This table collects calculated mean nearest-neighbour distance and density for 10 crystals that contain antimony, obtained with PBEsol+D3(BJ) as implemented in SIESTA 5.4.2. The mean atomic mass is not a result of the calculations but follows directly from the formula.

| crystal | structure | mean nearest-neighbour distance (Å) | mean atomic mass (u) | density (g/cm³) |
|---|---|---|---|---|
| Bi3SbTe6 | Cm | 3.06 | 151.4 | 7.87 |
| Bi2Sb2Te5Se | P1 | 2.98 | 137.8 | 7.39 |
| Bi4Sb4Te10SeS | P1 | 2.96 | 135.5 | 7.33 |
| Sb2TeSe2 | R3m | 2.90 | 105.8 | 6.49 |
| AlIn4Sb5 | Imm2 | 2.74 | 109.5 | 5.54 |
| AlIn2Sb3 | I-4m2 | 2.73 | 103.7 | 5.36 |
| In4Sb2AsP | Pm | 2.63 | 101.1 | 5.59 |
| SbAs3 | Pm | 2.59 | 86.6 | 6.38 |
| GaIn5Sb3AsP2 | Pm | 2.59 | 95.5 | 5.51 |
| GaIn4SbAs4 | Imm2 | 2.57 | 95.0 | 5.66 |

There is a tendency for the mean atomic mass to be higher where the mean nearest-neighbour distance is larger. Compared with AlIn4Sb5, Sb2TeSe2 has the larger mean nearest-neighbour distance (2.90 Å against 2.74 Å), but its mean atomic mass, 105.8 u, is lower than the 109.5 u of AlIn4Sb5. At 3.06 Å, the mean nearest-neighbour distance of Bi3SbTe6 is the largest in the table, while GaIn4SbAs4 has the smallest, 2.57 Å.